### Calculated net spin moments per atom of crystals of space group P-1

The following table reports calculated net spin moments per atom for 10 crystals of space group P-1, obtained with r2SCAN in VASP. The crystal structures used in these calculations had been relaxed beforehand with PBE+U. The column for the mean atomic mass contains values derived from the chemical formulae, not from the calculations.

```
crystal      net moment per atom (μB)  mean atomic mass (u)
FeCoC2O6                         0.00                    23
Li3ZnFe4O8                       0.04                    27
K4CoSi2O7                        0.21                    27
V2MnCu2O8                        0.00                    32
NaMnGe3O8                        0.31                    33
Fe2HgAs4O14                      0.00                    40
Cs2Fe3CoF10                      0.06                    43
Sr2CrTeO6                        0.00                    45
MnIn2Pd3O8                       0.26                    52
Cs2Rb2Fe3O5                      0.00                    57
```

We find no evident connection between the mean atomic mass and the net spin moment per atom for this set of crystals. The mean net spin moment per atom is 0.19 μB among the 3 crystals that contain manganese and 0.04 μB among the remaining ones.